**Density of states near the Fermi level and work function for films with (10-10) faces that contain tellurium**

For 11 films with (10-10) faces that contain tellurium we calculated the density of states near the Fermi level and work function with PBEsol in the unnamed plane-wave code. The values are set out in the following table.

| crystal | crystal structure | film | DOS within 0.2 eV of the Fermi level (states/eV per atom) | work function (eV) |
|---|---|---|---|---|
| ScInTe2(10-10) | R-3m | 10.8 Å | 0.4 | 3.8 |
| Pd3PtTe4(10-10) | – | 7 Å, Te at the surface | 0.5 | 4.7 |
| PtTeSe(10-10) | P-3m1 | 13.6 Å | 0.4 | 5.1 |
| Pd2Te3(10-10) | R-3 | 8.1 Å | 0.5 | 4.7 |
| AuPd2Te6(10-10) | P-31m | 12.3 Å | 0.5 | 4.9 |
| Pt2TeS(10-10) | – | 7 Å, S at the surface | 0.6 | 5.5 |
| Pd3PtTe2Se2(10-10) | – | 7 Å, Se at the surface | 0.7 | 5.2 |
| Pt2TeSe(10-10) | – | 7 Å, Se at the surface | 0.6 | 5.2 |
| PtTe(10-10) | NiAs type | 7.3 Å | 0.5 | 4.6 |
| Sc9In7Tl2Te18(10-10) | – | 11 Å, Tl at the surface | 0.4 | 3.7 |
| Ba2TiMnTeSe5(10-10) | – | 12 Å, Te at the surface | 0.4 | 4.1 |

Crystals whose density of states near the Fermi level is higher mostly show a larger work function as well. This does not hold for every pair. PtTe(10-10) has the higher density of states near the Fermi level (0.5 states/eV per atom against 0.4 states/eV per atom for PtTeSe(10-10)), yet its work function is smaller: 4.6 eV against 5.1 eV.